## Results for crystals that contain silver: band gaps

Below you find the band gaps for 9 crystals that contain silver. The numbers are calculated values. We used HSE06@PBE in GPAW. The geometry of each crystal was relaxed earlier, using PBE. The mean atomic mass is not a calculated result. It follows from the formula.

| crystal | structure | band gap (eV) | mean atomic mass (u) |
|---|---|---|---|
| AgBiSe2 | R-3m | 0.734 | 118.70 |
| AgAsSe2 | P3m1 | 0.765 | 85.18 |
| AgAsS2 | R-3m | 0.933 | 61.73 |
| Ag5PS4ICl | Pm | 2.281 | 71.74 |
| RbAgO | I4/mmm | 2.893 | 69.78 |
| AgBS2 | I-42d | 3.103 | 45.70 |
| CsAgF2 | P4/mmm | 3.464 | 69.69 |
| YAgO2 | P6_3/mmc | 3.769 | 57.19 |
| Ba2LiAgF6 | Fm-3m | 4.613 | 50.35 |

The largest band gap belongs to Ba2LiAgF6 (4.613 eV). The smallest band gap belongs to AgBiSe2 (0.734 eV). The band gap and the mean atomic mass mostly move in opposite directions here. Where the band gap is larger, the mean atomic mass is usually lower. Take RbAgO and AgAsS2. The band gap of RbAgO is larger, 2.893 eV against 0.933 eV. But its mean atomic mass is higher, 69.78 u against 61.73 u.